This table lists 7 crystals of space group P-6m2 with their elastic constant C12, basal-plane product of resistivity and mean free path and mean nearest-neighbour distance. All values were calculated with PBEsol in VASP.

```
crystal,C12 (GPa),basal-plane product of resistivity and mean free path (×10⁻¹⁶ Ω m²),mean nearest-neighbour distance (Å)
In2CuAg,73.05,8.8,2.7825
Au2SnBi,81.46,10.2,2.8252
ZrHfN2,153.26,27.6,2.2565
TiNb2CN2,190.83,8.2,2.1878
TaMo2CN2,195.70,13.1,2.1824
TiWN2,207.61,27.2,2.1296
ZrVC2,221.66,28.4,2.1212
```

As a tendency, mean nearest-neighbour distance drops as elastic constant C12 grows. Entries with a higher elastic constant C12 generally show a smaller mean nearest-neighbour distance. Against this tendency, Au2SnBi has a higher elastic constant C12 than In2CuAg (81.46 GPa against 73.05 GPa) but a larger mean nearest-neighbour distance (2.8252 Å against 2.7825 Å). The 3 crystals that contain carbon have a mean elastic constant C12 of 202.73 GPa. For the others, the mean is 128.84 GPa.